The volume per atom, density and maximum atomic spin moment were calculated for 6 crystals of space group P-3m1. The method is PBEsol. The program is GPAW.

```
crystal    volume per atom (Å³)  density (g/cm³)  max. spin moment of an atom (μB)
Mn3CrTe4                  20.76            7.269                              3.38
Ba2MnSiS6                 21.40            4.268                              2.72
TiCrWN3                    9.27            9.723                              1.98
ZnCu2SnO4                 12.99            5.995                              0.00
SrMn2Sb2                  24.57            5.961                              2.99
Mn3Zn2Au                  14.14            9.641                              3.34
```

The density and the volume per atom tend to move in opposite directions. A higher density mostly goes with a smaller volume per atom. One exception is Mn3CrTe4. It has a higher density than ZnCu2SnO4 (7.269 g/cm³ against 5.995 g/cm³), but a larger volume per atom (20.76 Å³ against 12.99 Å³). Mn3CrTe4 is denser than ZnCu2SnO4 because its atoms are heavier on average. The mean atomic masses are 90.90 u and 46.90 u. This outweighs the larger volume per atom of Mn3CrTe4. The volume per atom is largest for SrMn2Sb2 (24.57 Å³) and smallest for TiCrWN3 (9.27 Å³).